**Films with (010) faces that contain nitrogen compared by mean nearest-neighbour distance and surface energy**

Below, mean nearest-neighbour distance and surface energy for 19 films with (010) faces that contain nitrogen. All of it was calculated in SevenNet at the SevenNet-l3i5 level.

| crystal | crystal structure | film | mean nearest-neighbour distance (Å) | surface energy (J/m²) |
|---|---|---|---|---|
| Ti2CN(010) | C2/m | 4.5 Å | 2.05 | 3.10 |
| Nb2WCN2(010) | Amm2 | 7.3 Å | 2.14 | 2.35 |
| Ge2SiN4(010) | P2_1/m | 6.1 Å | 1.73 | 2.10 |
| Si2N2O(010) | Cmc2_1 | 11.0 Å | 1.66 | 2.08 |
| ZrHfN2(010) | C2/m | 6.4 Å | 2.15 | 1.95 |
| Y2ScInN4(010) | C2/m | 8.4 Å | 2.24 | 1.92 |
| GaAlN2(010) | Cm | 7.9 Å | 1.87 | 1.91 |
| HfTiN(010) | Cmmm | 11.2 Å | 2.14 | 1.63 |
| Ge2N2O(010) | Cmc2_1 | 11.7 Å | 1.79 | 1.57 |
| AlBN2(010) | Cm | 6.8 Å | 1.57 | 1.46 |
| Zr2NbCN2(010) | Imm2 | 4.5 Å | 2.16 | 1.40 |
| Zr2HfCN2(010) | Imm2 | 9.1 Å | 2.23 | 1.40 |
| Hf2TiCN2(010) | Imm2 | 4.5 Å | 2.10 | 1.39 |
| GaInN2(010) | Cm | 8.5 Å | 1.98 | 1.24 |
| ZrSiN2F2(010) | Fdd2 | 9.8 Å | 1.75 | 0.85 |
| YScInN3(010) | Imm2 | 7.0 Å | 2.30 | 0.85 |
| SrVN2(010) | P2_1/c | 3.7 Å | 1.96 | 0.71 |
| YCN(010) | C2/m | 3.7 Å | 1.62 | 0.68 |
| Na3PN2O6(010) | Imm2 | 5.2 Å | 1.61 | 0.26 |

In this table, surface energy and mean nearest-neighbour distance show no clear relation.